## Fluorine interstitials in crystals that contain germanium, with calculated maximum shift of a host atom and defect formation energy

Values of maximum shift of a host atom and defect formation energy for 11 fluorine interstitials in crystals that contain germanium. They were calculated in SevenNet 0.13.0 with SevenNet-0.

```
crystal	crystal structure	defect	max. shift of a host atom (Å)	defect formation energy (eV)
Mg2SiGeO6	Cm	F interstitial, cell of 31 atoms	1.18	0.10
ZnGeO3	R-3	F interstitial, cell of 41 atoms	0.27	1.22
ZnGeAsP	R3m	F interstitial, cell of 29 atoms	0.21	-1.35
Ge	I4_1/amd	F interstitial, +1% biaxial strain in the (001) plane, cell of 33 atoms	0.05	-1.68
Si2Ge	P-3m1	F interstitial, cell of 25 atoms	0.19	-1.84
SiGeO4	Cmmm	F interstitial, cell of 25 atoms	0.71	2.84
Ge3N4	I-43d	F interstitial, cell of 29 atoms	0.22	1.28
ZrHfGe2O8	I-4	F interstitial, cell of 25 atoms	0.64	1.46
GeO2	P4_2/mnm	F interstitial, cell of 25 atoms	0.70	2.71
Ge3Sn	P6_3mc	F interstitial, cell of 33 atoms	0.07	-2.35
Si3Ge	R3m	F interstitial, cell of 29 atoms	0.55	-1.88
```

Defect formation energy ranges from −2.35 eV for the F interstitial in Ge3Sn to 2.84 eV for the F interstitial in SiGeO4. Maximum shift of a host atom and defect formation energy tend to rise together. Where the maximum shift of a host atom is larger, the defect formation energy is mostly higher. An example that breaks the trend is the F interstitial in Mg2SiGeO6, whose maximum shift of a host atom of 1.18 Å is larger than the 0.64 Å of the F interstitial in ZrHfGe2O8, but whose defect formation energy of 0.10 eV is lower than the 1.46 eV of the F interstitial in ZrHfGe2O8.

Defects: neutral. Reference for exchanged atoms: the pure elements.